Volume per atom, formation energy and band gap in crystals of space group P2/c

This entry lists 18 crystals of space group P2/c together with their volume per atom, formation energy and band gap, which I obtained from PBEsol calculations in VASP 6.6.1. Mean atomic masses follow from the formulas and are given here only for comparison.

| crystal | mean atomic mass (u) | volume per atom (Å³) | formation energy (eV/atom) | band gap (eV) |
|---|---|---|---|---|
| Sc3AlN4 | 27.2 | 10.5 | −1.835 | 0.236 |
| NbGaO4 | 37.8 | 10.6 | −2.441 | 3.086 |
| ZnOsO4 | 53.3 | 10.8 | −1.116 | 0.000 |
| LiLuF4 | 43.0 | 11.3 | −3.706 | 6.767 |
| AlAgW2O8 | 52.5 | 11.4 | −2.117 | 1.996 |
| AlAgTe2O8 | 43.2 | 11.6 | −1.288 | 0.000 |
| HfGeO4 | 52.5 | 12.1 | −2.620 | 3.569 |
| ZrGeO4 | 38.0 | 12.3 | −2.542 | 3.382 |
| TiNiSi4 | 36.5 | 13.1 | −0.382 | 0.000 |
| LaTaO4 | 64.0 | 13.6 | −3.335 | 3.864 |
| HfWSi4 | 79.1 | 14.5 | −0.457 | 0.000 |
| TiSiGe | 49.5 | 14.6 | −0.580 | 0.000 |
| ZrTiSi4 | 41.9 | 15.1 | −0.640 | 0.000 |
| ZrHfSi4 | 63.7 | 16.0 | −0.640 | 0.000 |
| LiGaSeS | 46.9 | 17.4 | −0.841 | 0.886 |
| Si4SnC | 40.5 | 17.8 | 0.252 | 0.000 |
| Mg2ZnSn2 | 70.3 | 23.3 | −0.012 | 0.000 |
| BiSb | 165.4 | 32.4 | 0.012 | 0.000 |

Where the volume per atom is larger, the formation energy tends to be higher too, with some exceptions. LaTaO4 does not fit this: its volume per atom is larger than that of ZnOsO4 (13.6 Å³ against 10.8 Å³), yet its formation energy is lower (−3.335 eV/atom against −1.116 eV/atom). A similar volume per atom does not mean a similar formation energy here: LiLuF4 has 11.3 Å³ and −3.706 eV/atom, AlAgW2O8 has 11.4 Å³ and −2.117 eV/atom.

Band gaps calculated with PBEsol are usually smaller than measured ones.